Crystals with the rock-salt structure and their calculated lattice parameter a and formation energy

The following table gives calculated values of lattice parameter a and formation energy for 12 crystals with the rock-salt structure. The calculations were carried out in VASP at the LDA level. The mean atomic mass in the table is not a result of the calculations but follows directly from the chemical formula.

```
crystal  a (Å)  formation energy (eV/atom)  mean atomic mass (u)
HfN      4.463                       −2.21                 96.25
ZrN      4.530                       −2.20                 52.62
TiN      4.176                       −2.19                 30.94
CdO      4.656                       −1.28                 64.20
PbO      5.129                       −1.18                111.60
CdS      5.355                       −0.60                 72.23
InSe     5.754                       −0.45                 96.90
HgSe     5.632                       −0.12                139.78
AgSe     5.353                       −0.03                 93.42
SiSn     5.566                        0.27                 73.40
SiC      4.019                        0.41                 20.05
GeC      4.317                        1.18                 42.32
```

In the present set, the mean atomic mass varies without any clear dependence on the formation energy. Within the table, GeC has the highest formation energy, at 1.18 eV/atom, while HfN has the lowest, at −2.21 eV/atom. Although the formation energy is almost identical for HfN (−2.21 eV/atom) and TiN (−2.19 eV/atom), their mean atomic mass differs markedly, at 96.25 u against 30.94 u. In TiN −2.19 eV/atom, ZrN −2.20 eV/atom, HfN −2.21 eV/atom, where only one element changes from one member of its group to the next, the formation energy becomes smaller step by step.